# Table of mean nearest-neighbour distance, density and formation energy for crystals of space group Cmc2_1

For 10 crystals of space group Cmc2_1, the mean nearest-neighbour distance, density and formation energy given below were calculated with MACE-MPA-0 using MACE 0.3.16. Unlike the other quantities, the mean atomic mass is taken from the formula rather than calculated.

| crystal | mean nearest-neighbour distance (Å) | mean atomic mass (u) | density (g/cm³) | formation energy (eV/atom) |
|---|---|---|---|---|
| NbSi2C3 | 1.919 | 31 | 4.4 | 0.043 |
| Mg3Ti2O7 | 1.946 | 23 | 3.7 | −2.993 |
| La2TiGeO7 | 1.957 | 46 | 6.0 | −3.093 |
| Ti2SN2 | 1.976 | 31 | 2.8 | −1.281 |
| K2SiO3 | 1.993 | 26 | 2.4 | −2.446 |
| SiSn2C3 | 2.003 | 50 | 5.9 | 0.421 |
| Mg2CdSeS2 | 2.512 | 51 | 3.3 | −1.133 |
| Ga3Sb2As | 2.560 | 88 | 5.3 | −0.207 |
| Mg3TeSe2 | 2.636 | 60 | 3.4 | −1.140 |
| In3SbAs2 | 2.714 | 103 | 5.4 | −0.203 |

A higher mean atomic mass tends to go with a larger mean nearest-neighbour distance. The tendency does not hold for La2TiGeO7 and K2SiO3: the mean atomic mass of La2TiGeO7 is higher (46 u against 26 u), while its mean nearest-neighbour distance is smaller (1.957 Å against 1.993 Å). The largest mean nearest-neighbour distance, 2.714 Å, belongs to In3SbAs2, the smallest, 1.919 Å, to NbSi2C3.